### Computed formation energy, volume per atom and density of crystals that contain germanium

This page collects 19 crystals that contain germanium together with their formation energy, volume per atom and density, which we calculated with PBEsol using VASP. The mean atomic mass is not a result of the calculations but follows directly from the chemical formula.

| crystal | structure | formation energy (eV/atom) | volume per atom (Å³) | density (g/cm³) | mean atomic mass (u) |
|---|---|---|---|---|---|
| Si2Ge3Pb2C | Pmm2 | 0.366 | 22.747 | 6.4 | 87.6 |
| Si4GeSn3C8 | R3m | 0.324 | 12.554 | 5.3 | 39.8 |
| Zn2Ge2Pb | I4/mmm | 0.111 | 19.873 | 8.1 | 96.6 |
| GeSn2N4 | Pm | 0.098 | 14.833 | 5.9 | 52.3 |
| PtSiGe | I-4m2 | −0.079 | 16.703 | 9.8 | 98.6 |
| HfGe3Sn2S9 | Cmmm | −0.146 | 24.802 | 4.1 | 61.5 |
| Ge2BiSbTe2Se3 | Cm | −0.174 | 28.021 | 6.4 | 107.6 |
| ZrNiSi2Ge2 | C2 | −0.185 | 15.413 | 6.3 | 58.6 |
| Ge3N4 | P6_3/m | −0.209 | 12.357 | 5.3 | 39.1 |
| TaW3Si7Ge | Imm2 | −0.403 | 13.808 | 10.0 | 83.5 |
| ZrNbGe2 | Immm | −0.484 | 17.512 | 7.8 | 82.3 |
| Pt4SiGe | P-6 | −0.522 | 14.797 | 16.5 | 146.8 |
| LaSiGe | P6_3/mmc | −0.676 | 22.105 | 6.0 | 79.9 |
| Hf3Ge2 | P4/mbm | −0.769 | 18.362 | 12.3 | 136.1 |
| Nd2HgGeO6 | P4/mmm | −1.904 | 13.151 | 8.3 | 65.8 |
| Mg2Cd2SiGeO8 | Imm2 | −2.073 | 11.043 | 5.4 | 35.9 |
| Ti2GeSnO8 | P3 | −2.266 | 23.000 | 2.5 | 34.6 |
| MgSc2GeO6 | P4/mmm | −2.339 | 10.209 | 4.6 | 28.3 |
| Mg2SiGeO6 | R3 | −2.563 | 9.298 | 4.4 | 24.5 |

Crystals with a higher density mostly have a higher mean atomic mass as well, although the trend is not strict. The tendency does not hold for Mg2Cd2SiGeO8 and HfGe3Sn2S9. Although the density of Mg2Cd2SiGeO8 is higher (5.4 g/cm³ against 4.1 g/cm³), its mean atomic mass is lower than that of HfGe3Sn2S9 (35.9 u against 61.5 u).

HfGe3Sn2S9 ends up less dense than Mg2Cd2SiGeO8 even though its atoms are heavier. The explanation lies in the volume per atom, 24.802 Å³ for HfGe3Sn2S9 against 11.043 Å³ for Mg2Cd2SiGeO8, because density is the mean atomic mass divided by that volume. The highest density in the table belongs to Pt4SiGe (16.5 g/cm³), and the lowest to Ti2GeSnO8 (2.5 g/cm³). A similar density does not guarantee a similar mean atomic mass, as Ge2BiSbTe2Se3 and ZrNiSi2Ge2 show. Their density values are 6.4 g/cm³ and 6.3 g/cm³, but their mean atomic mass values are 107.6 u and 58.6 u. If we separate out the 4 crystals that contain tin, their mean density is 4.5 g/cm³, against 7.8 g/cm³ for the remainder of the table. Not every crystal here is necessarily one that can be made. Calculations of this kind do not settle that question, and some entries exist only on paper.